### A table of surface energy, mean nearest-neighbour distance and work function for films with (11-20) faces

Here are 17 films with (11-20) faces, each with its surface energy, mean nearest-neighbour distance and work function as calculated with LDA in VASP.

```
crystal          crystal structure   film  surface energy (J/m²)  mean nearest-neighbour distance (Å)  work function (eV)
AuPd(11-20)                   R-3m  5.6 Å                   1.85                                2.700                5.52
Zr2HfS6(11-20)               P-3m1  4.7 Å                   0.23                                2.476                5.21
CoIr(11-20)                   R-3m  9.2 Å                   3.29                                2.481                5.16
InAlN2(11-20)                 R-3m  6.1 Å                   2.03                                1.964                4.86
Ag2F(11-20)              CdI2 type  4.3 Å                   1.06                                2.356                4.76
SnPbSb2(11-20)               P-6m2  7.7 Å                   0.41                                2.911                4.55
ZnGaNiBi(11-20)               P3m1  8.1 Å                   0.84                                2.422                4.50
InAg2(11-20)                   R3m  7.6 Å                   0.81                                2.753                4.39
HfNbN2(11-20)                P-3m1  6.0 Å                   2.98                                2.080                4.20
HfTaC2(11-20)                 R-3m  4.8 Å                   4.11                                2.165                4.15
MgAl2(11-20)                 P-3m1  5.9 Å                   0.91                                2.823                4.04
TiS(11-20)                 WC type  9.6 Å                   2.17                                2.398                3.87
MgAg(11-20)                   R-3m  6.0 Å                   0.98                                2.728                3.79
SrCuAgSi(11-20)                R3m  4.2 Å                   1.03                                2.542                3.78
TiMoN2(11-20)                P-3m1  9.9 Å                   2.96                                2.059                3.77
HfNbCN(11-20)                  R3m  7.9 Å                   3.44                                2.104                3.75
Li5InTl(11-20)                 R3m  4.6 Å                   0.72                                2.716                3.16
```

The surface energy and the work function show no clear relation in this table. The work function is largest for AuPd(11-20) (5.52 eV) and smallest for Li5InTl(11-20) (3.16 eV).